We report here the density, mean nearest-neighbour distance and formation energy of 13 crystals of space group P-6m2. Each value comes from an LDA calculation run in GPAW.

| crystal | density (g/cm³) | mean nearest-neighbour distance (Å) | formation energy (eV/atom) |
|---|---|---|---|
| ReMoS4 | 6.85 | 2.375 | -0.7840 |
| HfMoN2 | 11.98 | 2.172 | -1.3167 |
| Ag3Bi | 11.26 | 2.843 | 0.2127 |
| PtTeS | 9.76 | 2.564 | -0.0561 |
| Ta4AlGeC2 | 12.79 | 2.306 | -0.5732 |
| ZrWC2 | 11.35 | 2.190 | -0.5017 |
| ZrCo6Si2Ge4 | 8.33 | 2.381 | -0.5453 |
| Pt9Re | 21.92 | 2.705 | 0.0132 |
| ReMoTe4 | 9.24 | 2.672 | -0.0615 |
| ReMoSe4 | 8.72 | 2.499 | -0.4294 |
| WSnS4 | 6.33 | 2.476 | -0.5309 |
| Os7Re | 23.11 | 2.648 | -0.0480 |
| ZrMoS4 | 4.66 | 2.459 | -1.2237 |

Among these crystals, Ag3Bi has the largest mean nearest-neighbour distance (2.843 Å), while HfMoN2 has the smallest (2.172 Å). The formation energy and the mean nearest-neighbour distance tend to rise together: a higher formation energy usually comes with a larger mean nearest-neighbour distance. Against this trend, ZrWC2 has a higher formation energy than ZrMoS4 (-0.5017 eV/atom versus -1.2237 eV/atom), and still the mean nearest-neighbour distance of ZrWC2 is smaller: 2.190 Å against 2.459 Å. Each step down the group in the series ReMoS4 2.375 Å, ReMoSe4 2.499 Å, ReMoTe4 2.672 Å brings a higher value of the mean nearest-neighbour distance.